Logged here are 7 crystals of space group I-42d that contain selenium with their density, mean nearest-neighbour distance and lattice parameter c, computed at the PET-OMat-S level using UPET.

```
crystal	density (g/cm³)	mean nearest-neighbour distance (Å)	c (Å)
Mg2TeSe	3.47	2.6611	12.470
MgCdSe2	4.31	2.6196	12.228
TlCuSe2	6.66	2.5119	11.908
LiInSe2	4.29	2.5874	11.815
GaAgSe2	5.40	2.5144	11.243
NaInSe2	3.87	2.6965	11.200
HfSe2	5.28	2.5282	10.888
```

Taken across the table, the crystals with the larger mean nearest-neighbour distance mostly show the lower density. Compare MgCdSe2 and LiInSe2. Although MgCdSe2 has the larger mean nearest-neighbour distance (2.6196 Å, with 2.5874 Å for LiInSe2), its density is higher, at 4.31 g/cm³ against 4.29 g/cm³. The density is highest for TlCuSe2 (6.66 g/cm³) and lowest for Mg2TeSe (3.47 g/cm³).